### Maximum zone-centre phonon frequency without LO shift, elastic constant C44, elastic constant C11 and lattice parameter a in crystals of the CsCl type, calculated values

This entry gives maximum zone-centre phonon frequency without LO shift, elastic constant C44, elastic constant C11 and lattice parameter a for 14 crystals of the CsCl type. The values come from EAM calculations in LAMMPS.

```json
[
  {"crystal": "MgAg", "max. phonon at Γ, no LO shift (cm⁻¹)": 236.2, "C44 (GPa)": 51, "C11 (GPa)": 73.0, "a (Å)": 3.401},
  {"crystal": "MgAu", "max. phonon at Γ, no LO shift (cm⁻¹)": 255.5, "C44 (GPa)": 66, "C11 (GPa)": 86.2, "a (Å)": 3.367},
  {"crystal": "TiMo", "max. phonon at Γ, no LO shift (cm⁻¹)": 247.1, "C44 (GPa)": 102, "C11 (GPa)": 265.4, "a (Å)": 3.199},
  {"crystal": "WMo", "max. phonon at Γ, no LO shift (cm⁻¹)": 195.5, "C44 (GPa)": 133, "C11 (GPa)": 488.1, "a (Å)": 3.168},
  {"crystal": "AlPt", "max. phonon at Γ, no LO shift (cm⁻¹)": 198.9, "C44 (GPa)": 34, "C11 (GPa)": 46.7, "a (Å)": 3.136},
  {"crystal": "TiCu", "max. phonon at Γ, no LO shift (cm⁻¹)": 253.4, "C44 (GPa)": 84, "C11 (GPa)": 125.3, "a (Å)": 3.086},
  {"crystal": "CoAg", "max. phonon at Γ, no LO shift (cm⁻¹)": 211.1, "C44 (GPa)": 73, "C11 (GPa)": 107.4, "a (Å)": 3.051},
  {"crystal": "TaCo", "max. phonon at Γ, no LO shift (cm⁻¹)": 223.1, "C44 (GPa)": 92, "C11 (GPa)": 152.3, "a (Å)": 3.047},
  {"crystal": "CoMo", "max. phonon at Γ, no LO shift (cm⁻¹)": 236.9, "C44 (GPa)": 100, "C11 (GPa)": 255.3, "a (Å)": 3.015},
  {"crystal": "CuPd", "max. phonon at Γ, no LO shift (cm⁻¹)": 205.2, "C44 (GPa)": 80, "C11 (GPa)": 126.6, "a (Å)": 3.011},
  {"crystal": "FePd", "max. phonon at Γ, no LO shift (cm⁻¹)": 226.4, "C44 (GPa)": 91, "C11 (GPa)": 186.7, "a (Å)": 2.974},
  {"crystal": "CoCu", "max. phonon at Γ, no LO shift (cm⁻¹)": 260.4, "C44 (GPa)": 103, "C11 (GPa)": 116.6, "a (Å)": 2.859},
  {"crystal": "FeCo", "max. phonon at Γ, no LO shift (cm⁻¹)": 288.6, "C44 (GPa)": 129, "C11 (GPa)": 221.9, "a (Å)": 2.833},
  {"crystal": "AlNi", "max. phonon at Γ, no LO shift (cm⁻¹)": 322.6, "C44 (GPa)": 121, "C11 (GPa)": 198.4, "a (Å)": 2.832}
]
```

WMo has the highest elastic constant C11 in the table, 488.1 GPa. AlPt has the lowest elastic constant C11, 46.7 GPa. There is a tendency here. Crystals with a higher elastic constant C44 usually have a higher elastic constant C11. An example that breaks the trend is CoCu, whose elastic constant C44 of 103 GPa is higher than the 91 GPa of FePd, but whose elastic constant C11 of 116.6 GPa is lower than the 186.7 GPa of FePd.